# Formation energy, volume per atom and density across crystals of four elements

Here you will find 7 crystals of four elements, each with its formation energy, volume per atom and density as calculated in VASP at the PBE level.

```
crystal     structure  formation energy (eV/atom)  volume per atom (Å³)  density (g/cm³)
ZrHf2CN2       I4/mmm                       -1.53                 12.13            11.14
NiPd2PtSi4        P-1                       -0.55                 14.47             8.31
TiNbAl2Ni4     P4/mmm                       -0.54                 13.15             6.78
K2Hg3Ge2S8         C2                       -0.53                 28.02             4.27
NiPdPt2Ge4       P2_1                       -0.42                 16.10            10.90
Zn2CdHgTe4         Cm                       -0.37                 32.92             6.02
AlIn5P2N4          Cm                       -0.06                 17.93             5.55
```

Crystals with a larger volume per atom mostly have a lower density. It does not hold for NiPdPt2Ge4 and TiNbAl2Ni4. Here the crystal with the larger volume per atom, NiPdPt2Ge4 (16.10 Å³ against 13.15 Å³), is also the one whose density is higher (10.90 g/cm³ against 6.78 g/cm³). NiPdPt2Ge4 is the denser of the two even though it has the larger volume per atom. The reason is that its atoms are heavier on average: 105.7 u against 53.7 u for TiNbAl2Ni4. Since density is mean atomic mass over volume per atom, the heavier atoms more than make up for the extra room. The density ranges from 4.27 g/cm³ for K2Hg3Ge2S8 up to 11.14 g/cm³ for ZrHf2CN2.